### Overview of substitution energy, gap between filled and empty levels, change in volume per atom and distance to the site's neighbours for germanium-doped crystals that contain silicon

Below are 16 germanium-doped crystals that contain silicon with their substitution energy, gap between filled and empty levels, change in volume per atom and distance to the site's neighbours, as calculated in the unnamed plane-wave code with PBEsol.

| crystal | crystal structure | defect | substitution energy (eV) | gap between filled and empty levels (eV) | change in volume (%) | mean distance to neighbours (Å) |
|---|---|---|---|---|---|---|
| MgSiP2 | I-42d | Ge-doped, cell of 40 atoms | 1.89 | 0.2 | 0.941 | 2.360 |
| Si | Ia-3 | Ge-doped, cell of 64 atoms | 0.17 | 0.0 | 0.166 | 2.409 |
| MgSiN2 | Pna2_1 | Ge-doped, cell of 32 atoms | 6.66 | 0.3 | 5.984 | 2.225 |
| Zn2Si2As3P | C2 | Ge-doped, cell of 32 atoms | 1.42 | 0.0 | 0.959 | 2.392 |
| SiC | P3m1 | Ge-doped, cell of 70 atoms | 4.07 | 1.3 | 2.236 | 2.184 |
| CaLi2SiO4 | I-42m | Ge-doped, cell of 32 atoms | 3.55 | 4.9 | 1.529 | 1.762 |
| CdSiP2 | I-42d | Ge-doped, cell of 32 atoms | 0.46 | 1.2 | 0.705 | 2.328 |
| BeSiN2 | Pna2_1 | Ge-doped, cell of 32 atoms | 2.50 | 4.9 | 1.230 | 1.843 |
| SrSiO3 | cubic perovskite | Ge-doped, cell of 40 atoms | 2.92 | 2.4 | 1.571 | 1.894 |
| BaSi2 | P4_332 | Ge-doped, cell of 48 atoms | −0.14 | 0.0 | 0.299 | 2.495 |
| ZnGa2SiAs4 | I-42m | Ge-doped, cell of 40 atoms | 1.35 | 0.0 | 0.895 | 2.493 |
| ZnSi2SnO7 | C2 | Ge-doped, cell of 33 atoms | 3.46 | 2.9 | 1.411 | 1.762 |
| MgGa2SiN4 | I-42m | Ge-doped, cell of 40 atoms | 2.42 | 0.0 | 0.810 | 1.912 |
| WSi2 | P6_222 | Ge-doped, cell of 27 atoms | 0.79 | 0.0 | 0.662 | 2.641 |
| MgCu2SiSe4 | Pmn2_1 | Ge-doped, cell of 32 atoms | 0.46 | 0.6 | 0.799 | 2.396 |
| ZrSiO4 | I4_1/amd | Ge-doped, cell of 36 atoms | 3.79 | 4.7 | 1.304 | 1.734 |

Averaged over the 4 crystals that contain oxygen, the gap between filled and empty levels is 3.7 eV. For the rest it is 0.7 eV. There is a rough trend that the distance to the site's neighbours is smaller where the gap between filled and empty levels is larger. Ge-doped MgCu2SiSe4 and Ge-doped MgGa2SiN4 go the other way. Although the gap between filled and empty levels of Ge-doped MgCu2SiSe4 (0.6 eV) is larger than that of Ge-doped MgGa2SiN4 (0.0 eV), the distance to the site's neighbours of Ge-doped MgCu2SiSe4 (2.396 Å) is larger than that of Ge-doped MgGa2SiN4 (1.912 Å). For the defect energies, atoms are exchanged with the pure elements, and the defects carry no charge.